Calculations with PBEsol in VASP 6.6.1 provided the extinction coefficient at 193 nm and extinction coefficient at 589 nm of the 13 crystals of space group I-4 in the table.

| crystal | extinction coefficient at 193 nm | extinction coefficient at 589 nm |
|---|---|---|
| Cu2HgSnTe4 | 2.12 | 1.627 |
| Cu2HgSnSe4 | 2.08 | 1.511 |
| AlGaAu2Se4 | 1.84 | 1.385 |
| ZrZnCuAgSe4 | 1.50 | 1.304 |
| AlGaCu2Se4 | 2.30 | 1.188 |
| Cu2HgSnS4 | 1.78 | 1.162 |
| MgAg2GeSe4 | 2.05 | 0.990 |
| CuAgHgSiSe4 | 1.88 | 0.967 |
| ZnCu2GeS4 | 2.14 | 0.929 |
| MgAg2SnSe4 | 1.87 | 0.898 |
| NaAlAgBS4 | 1.68 | 0.000 |
| Li2AlGaSe4 | 1.98 | 0.000 |
| Na2AlBS4 | 2.07 | 0.000 |

No clear relation between the extinction coefficient at 193 nm and the extinction coefficient at 589 nm is apparent in this table.